I calculated the net spin moments per atom of 7 crystals of space group P-1 with r2SCAN. The program used was GPAW 26.7.0. The results are collected in the table. The calculations did not produce the mean atomic mass. It was worked out from the formula.

```
crystal,mean atomic mass (u),net moment per atom (μB)
HfTiTaRuO8,53,0.08
CuWO4,52,0.17
MnCuO2,38,0.00
BaFe2P2O8,34,0.62
V2HgP4O14,31,0.19
Mg2ZnCoF8,27,0.25
Mg4Zn2CoNiF16,27,0.21
```

Crystals with a higher mean atomic mass tend to have a smaller net spin moment per atom. This is a general trend and not a strict rule. Comparing BaFe2P2O8 and Mg4Zn2CoNiF16 shows an exception. The mean atomic mass is higher for BaFe2P2O8 (34 u) than for Mg4Zn2CoNiF16 (27 u). The net spin moment per atom, however, is larger for BaFe2P2O8 (0.62 μB) than for Mg4Zn2CoNiF16 (0.21 μB). The largest net spin moment per atom in the table belongs to BaFe2P2O8 (0.62 μB). The smallest net spin moment per atom belongs to MnCuO2 (0.00 μB).